For 12 crystals of space group P3m1 that contain oxygen, the band gaps given below were calculated with r2SCAN+rVV10, using VASP. These calculations used structures relaxed in advance with PBEsol. Values of the mean atomic mass were not calculated but follow from the composition stated in the formula.

```
crystal	mean atomic mass (u)	band gap (eV)
La2LuYO6	63.8	4.5
LaYO3	55.2	4.5
YScO3	36.4	4.1
La2YScO6	50.8	4.0
Ba3SrTaNbO9	61.2	3.6
ZrHfSnPb3O9	76.9	3.5
ZrHfTiPb3O9	72.2	3.2
LuYBi2O6	77.8	2.6
ZnHgO2	74.5	0.0
ZnCuO2	40.2	0.0
MgCuO2	30.0	0.0
ZnHgSeO	90.2	0.0
```

Among the crystals, the 3 that contain zinc average 0.0 eV in band gap, against 3.3 eV for the remainder. No clear relation between the mean atomic mass and the band gap is apparent in the table.